The change in volume per atom, maximum gap near the Fermi level, substitution energy and distance to the site's neighbours of point defects in crystals that contain titanium from calculation

This table holds calculated change in volume per atom, maximum gap near the Fermi level, substitution energy and distance to the site's neighbours for 8 point defects in crystals that contain titanium. The calculations used PBEsol and were run in the unnamed code.

| crystal | crystal structure | defect | change in volume (%) | max. gap near the Fermi level (eV) | substitution energy (eV) | mean distance to neighbours (Å) |
|---|---|---|---|---|---|---|
| TiO2 | Pnma | Nb-doped, cell of 24 atoms | 2.7 | 2.8 | 1.694 | 1.92 |
| BaTiO3 | R3m | Rb-doped, cell of 45 atoms | 0.1 | 2.3 | 4.836 | 2.86 |
| HfTi3O8 | Cm | Bi-doped, cell of 36 atoms | 4.0 | 1.2 | 7.184 | 2.18 |
| SrTiO3 | I4/mcm | S-doped, cell of 40 atoms | 3.2 | 1.6 | 4.259 | 2.29 |
| ZrTiPb2O6 | Pmm2 | F-doped, cell of 40 atoms | 0.3 | 2.3 | 0.147 | 2.21 |
| TiSiGeSnO8 | Imm2 | P-doped, cell of 36 atoms | 4.7 | 0.6 | 6.175 | 2.28 |
| MgTiTa2O8 | P2 | Nb-doped, cell of 24 atoms | −0.1 | 2.7 | 0.673 | 1.99 |
| PbTiO3 | P4mm | Lu-doped, cell of 40 atoms | 4.2 | 1.9 | 1.499 | 2.13 |

The largest maximum gap near the Fermi level in the table belongs to Nb-doped TiO2 (2.8 eV), the smallest to P-doped TiSiGeSnO8 (0.6 eV). Crystals with a larger maximum gap near the Fermi level mostly have a smaller change in volume per atom. Nb-doped TiO2 does not follow this: its maximum gap near the Fermi level is larger than that of Rb-doped BaTiO3 (2.8 eV against 2.3 eV), yet its change in volume per atom is larger (2.7 % against 0.1 %).

The defects carry no charge, and each energy is for exchange of atoms with the pure elements.